## Minimum direct gaps of crystals that contain indium

Using HSE06@PBE in GPAW 26.7.0, we computed the minimum direct gaps of 19 crystals that contain indium. The table summarizes what came out. Keep in mind that the geometries come from an earlier relaxation with PBE. The mean atomic mass follows from the formula, so it does not depend on the method used.

| crystal | structure | minimum direct gap (eV) | mean atomic mass (u) |
|---|---|---|---|
| InTlTe2 | I4/mcm | 1.14 | 143.60 |
| In4Te2SeS | Cm | 1.03 | 103.19 |
| AlGa2InAs4 | Cm | 0.89 | 72.62 |
| Ga2In4AsP5 | Pm | 1.00 | 69.04 |
| HfInN2F | P-6m2 | 1.51 | 68.06 |
| AlIn5P6 | P-4m2 | 1.43 | 65.58 |
| Ba2In2O5 | Ima2 | 2.09 | 64.92 |
| K2NaInAs2 | Ibam | 1.17 | 60.97 |
| GaIn3O6 | Cm | 2.46 | 51.02 |
| AlGa6InP8 | Pm | 2.11 | 50.50 |
| GaInBP3 | Cm | 0.94 | 48.05 |
| Ga3InN4 | P3m1 | 1.44 | 47.50 |
| YAl2In2N5 | Cm | 2.31 | 44.25 |
| Zn4AlInO7 | P6_3/mmc | 2.93 | 39.64 |
| InB2P3 | R3 | 1.41 | 38.23 |
| AlInO3 | I4/mcm | 1.95 | 37.96 |
| Al2InN3 | P-3m1 | 3.86 | 35.13 |
| K4LiInF8 | C2/m | 6.31 | 30.72 |
| Al5InN6 | R32 | 3.29 | 27.81 |

The table shows an inverse tendency between mean atomic mass and minimum direct gap. A higher mean atomic mass mostly comes with a smaller minimum direct gap. A counterexample: HfInN2F (mean atomic mass 68.06 u, minimum direct gap 1.51 eV) and GaInBP3 (mean atomic mass 48.05 u, minimum direct gap 0.94 eV). The mean atomic mass of HfInN2F is higher, yet its minimum direct gap is larger. Splitting the table by whether the crystals contain arsenic gives a mean minimum direct gap of 1.02 eV for those 3 crystals and 2.26 eV for the rest.

Keep in mind that these calculations say nothing about whether every crystal listed can actually be made. Some are known only on paper.